For 9 crystals of space group R-3, the table lists band gap and lattice parameter a. These are calculated values, obtained with PBE+D3(BJ) in CP2K.

```
crystal   band gap (eV)  a (Å)
MgSiO3             5.76   4.78
ZnSiO3             3.72   4.79
Al2O3              5.83   4.82
CaZnC2O6           4.00   4.85
MgGeO3             3.46   5.02
MgSnO3             2.39   5.35
ZnSnO3             1.18   5.38
CdSnO3             0.84   5.56
GaInSe3            0.00   6.74
```

Broadly, the larger the band gap, the smaller the lattice parameter a, though the rule is not strict. Al2O3 goes against this: its band gap is larger than that of MgSiO3 (5.83 eV against 5.76 eV), yet its lattice parameter a is larger (4.82 Å against 4.78 Å).